**Computed values of Young's modulus and longitudinal speed of sound for crystals of space group Pmmn**

The table below lists the Young's modulus and longitudinal speed of sound of 6 crystals of space group Pmmn, all of which I calculated with PBE in VASP.

```
crystal   Young's modulus (GPa)  longitudinal speed of sound (km/s)
ScInN2                   261.61                                 7.1
MgCo2O4                  119.44                                 6.6
NiSi                     171.71                                 6.4
Ni3Si2Ge                 152.24                                 5.8
CaCdF4                    86.66                                 5.3
BaSrCl4                   32.01                                 3.8
```

In general I found that a higher Young's modulus goes together with a higher longitudinal speed of sound, but not in every case. I noticed at least one case that does not fit. With 171.71 GPa, the Young's modulus of NiSi is higher than the 119.44 GPa of MgCo2O4, but the longitudinal speed of sound of NiSi is lower, at 6.4 km/s against 6.6 km/s. Of all the crystals in the table, ScInN2 has the highest Young's modulus (261.61 GPa) and BaSrCl4 the lowest (32.01 GPa).